### Calculated product of resistivity and mean free path and elastic constant C13 of crystals of space group P-3m1

We calculate the product of resistivity and mean free path and elastic constant C13 of 13 crystals of space group P-3m1 with PBEsol, using the unnamed code, and collect the values in the table below.

| crystal | resistivity × mean free path (×10⁻¹⁶ Ω m²) | C13 (GPa) |
|---|---|---|
| In2CuAu | 8.449 | 73.11 |
| Ta2NbC3 | 7.426 | 213.15 |
| Ga3Ag2 | 9.101 | 66.38 |
| TaNbC | 27.165 | 138.13 |
| TiTa2Ru3 | 7.495 | 198.73 |
| CuAuGe2 | 8.992 | 74.75 |
| Zr2RuN3 | 12.440 | 187.76 |
| LaMg2Ge2 | 15.547 | 42.13 |
| AlCu2Ag | 9.251 | 90.31 |
| Hf2TiC2N | 14.955 | 130.91 |
| TaVC2 | 10.006 | 208.48 |
| Hf2NbCN2 | 9.214 | 190.98 |
| Hf2TiC3 | 25.143 | 137.45 |

- The table shows no clear relation between the product of resistivity and mean free path and the elastic constant C13.
- The product of resistivity and mean free path is largest for TaNbC, at 27.165 ×10⁻¹⁶ Ω m², and smallest for Ta2NbC3, at 7.426 ×10⁻¹⁶ Ω m².
- AlCu2Ag and Hf2NbCN2 have nearly the same product of resistivity and mean free path, 9.251 ×10⁻¹⁶ Ω m² and 9.214 ×10⁻¹⁶ Ω m², but their elastic constant C13 differs clearly: 90.31 GPa against 190.98 GPa.